Comparing band gaps among crystals of two elements

The table summarizes PBE+D3(BJ) results from CP2K for the band gaps of 7 crystals of two elements. Before these calculations, all structures were relaxed with PBEsol. Only the mean atomic mass is not computed here. It is fixed by the formula of each crystal.

| crystal | mean atomic mass (u) | band gap (eV) |
|---|---|---|
| NaF (rock salt) | 21 | 6.3 |
| KCl (rock salt) | 37 | 5.2 |
| La2O3 (P-3m1) | 65 | 3.8 |
| GeO2 (rutile) | 35 | 1.5 |
| AlAg (R-3m) | 67 | 0.0 |
| In2Au (antifluorite) | 142 | 0.0 |
| Ge5Sn (Imm2) | 80 | 0.0 |

Broadly, crystals with a larger band gap tend to have a lower mean atomic mass. Not every crystal follows this pattern. Compare KCl and GeO2, whose band gap values are 5.2 eV and 1.5 eV, respectively. Although the band gap of KCl is larger, its mean atomic mass (37 u) is higher than that of GeO2 (35 u).